For each of 10 crystals that contain arsenic, the table gives basal-plane lattice thermal conductivity at 300 K, band gap and minimum optical phonon frequency. Values are results of r2SCAN calculations carried out with the unnamed plane-wave code.

| crystal | basal-plane lattice thermal conductivity at 300 K (W/(m K)) | band gap (eV) | min. optical phonon at Γ (cm⁻¹) |
|---|---|---|---|
| Al3Ga3AsP5 (P3m1) | 55 | 1.61 | 50 |
| Ga6As5P (P3m1) | 36 | 1.05 | 41 |
| Al5Sb4As (R3m) | 42 | 0.83 | 41 |
| Al7Sb6As (R3m) | 40 | 0.82 | 32 |
| Al4SbAs2P (R3m) | 48 | 0.79 | 53 |
| GaB2As3 (P3m1) | 80 | 0.43 | 79 |
| In4SbAs2P (R3m) | 14 | 0.00 | 32 |
| In2SbAs (P3m1) | 12 | 0.00 | 36 |
| CuGeAsTe (R3m) | 12 | 0.00 | 49 |
| Hg2GeSnAs4 (I-4) | 1 | 0.00 | 22 |

There is a tendency for the band gap to be larger in crystals whose basal-plane lattice thermal conductivity at 300 K is higher, with some exceptions. The tendency does not hold for GaB2As3 compared with Ga6As5P. With a higher basal-plane lattice thermal conductivity at 300 K (80 W/(m K), against 36 W/(m K) for Ga6As5P), GaB2As3 has a smaller band gap, 0.43 eV against 1.05 eV. The 4 crystals that contain aluminium have a mean band gap of 1.01 eV. For the others the mean is 0.25 eV.